Calculations with SevenNet-l3i5+D3(BJ) in SevenNet 0.13.0 gave the change in volume per atom and distance to the site's neighbours shown here. The table contains 10 lithium-doped crystals.

```
crystal        crystal structure                                                             defect  change in volume (%)  mean distance to neighbours (Å)
ZnCd2Te3                    P3m1                                         Li-doped, cell of 24 atoms                  0.43                             2.69
MgCdHgTe3                   P3m1                                         Li-doped, cell of 24 atoms                 -0.86                             2.68
Sb2Te3                      R-3m                                         Li-doped, cell of 35 atoms                 -1.35                             2.96
Ag2HgSiTe2Se2                 C2                                         Li-doped, cell of 32 atoms                 -1.41                             2.62
MgO                    rock salt                                         Li-doped, cell of 32 atoms                  0.24                             2.14
GaAgTe2                    I-42d                                         Li-doped, cell of 32 atoms                 -0.51                             2.57
HgCdTe2                      R3m                                         Li-doped, cell of 28 atoms                 -1.32                             2.66
KMgAs                       Pmmn  Li-doped, −3% biaxial strain in the (100) plane, cell of 24 atoms                 -0.44                             2.71
Na2O                antifluorite                                         Li-doped, cell of 48 atoms                 -1.21                             2.25
MgZnCdO3                    P3m1                                         Li-doped, cell of 24 atoms                 -0.43                             2.03
```

The largest value of the change in volume per atom is 0.43 %, for Li-doped ZnCd2Te3. The smallest is -1.41 %, for Li-doped Ag2HgSiTe2Se2. The distance to the site's neighbours and the change in volume per atom show no clear relation in this table.

Li-doped ZnCd2Te3 and Li-doped MgCdHgTe3 have nearly the same distance to the site's neighbours, at 2.69 Å and 2.68 Å. Their values of the change in volume per atom differ clearly, at 0.43 % and -0.86 %. For the 3 crystals that contain mercury, the change in volume per atom averages -1.20 %. For all others it averages -0.47 %.